# Results for crystals of three elements: elastic constant C12, Young's modulus and elastic constant C33

MACE calculations at the MACE-MPA-0 level provide the elastic constant C12, Young's modulus and elastic constant C33 listed here for 11 crystals of three elements.

```
crystal   structure  C12 (GPa)  Young's modulus (GPa)  C33 (GPa)
CrMo2N3         R-3        261                    501      779.0
WTeO6          P4mm        197                    276      470.2
FeCoPt2       I-4m2        207                    230      325.4
Hf2Al3Rh       R-3m         85                    200      241.7
Ta2VN3          P-6        248                    187      437.2
PdWGe         P-62m        202                    182      287.2
MgZrO3          R-3        117                    177      208.4
Fe6NiPt      P4/mmm         84                    173      225.7
GaCuS2         P3m1         57                     67      123.2
Mg2CdAs2      P-4m2         33                     57       90.3
LiInS2          R3m         52                     27       87.0
```

Young's modulus and elastic constant C33 tend to rise together here: a higher elastic constant C33 mostly comes with a higher Young's modulus. Against the tendency, Ta2VN3 has a higher elastic constant C33 than FeCoPt2 (437.2 GPa against 325.4 GPa) and still a Young's modulus that is lower, 187 GPa against 230 GPa. The highest Young's modulus in the table belongs to CrMo2N3 (501 GPa), the lowest to LiInS2 (27 GPa).